**Crystals of space group P6_322: maximum zone-centre phonon frequency without LO shift and formation energy**

This table lists the maximum zone-centre phonon frequency without LO shift and formation energy of 9 crystals of space group P6_322, calculated with PBEsol in VASP.

\begin{tabular}{lrr}
\hline
crystal & max. phonon at Γ, no LO shift (cm⁻¹) & formation energy (eV/atom) \\
\hline
Hf3CN2 & 720.5 & -1.5805 \\
Pt3N & 376.7 & 0.6490 \\
Al5W & 410.6 & -0.1635 \\
Ti3N & 600.9 & -1.0928 \\
Cu5W & 241.3 & 0.3390 \\
Al5Mo & 410.3 & -0.2414 \\
Ni3O & 432.1 & -0.0816 \\
TaAl5 & 378.3 & -0.1671 \\
SiO2 & 1246.8 & -2.8817 \\
\hline
\end{tabular}

As a tendency, the formation energy is lower for crystals whose maximum zone-centre phonon frequency without LO shift is higher. The tendency does not hold for Ni3O and Al5Mo. Although the maximum zone-centre phonon frequency without LO shift of Ni3O is higher (432.1 cm⁻¹ compared with 410.3 cm⁻¹), its formation energy, -0.0816 eV/atom, is higher than that of Al5Mo, -0.2414 eV/atom. Within the table, the formation energy is highest for Pt3N, at 0.6490 eV/atom, and lowest for SiO2, at -2.8817 eV/atom.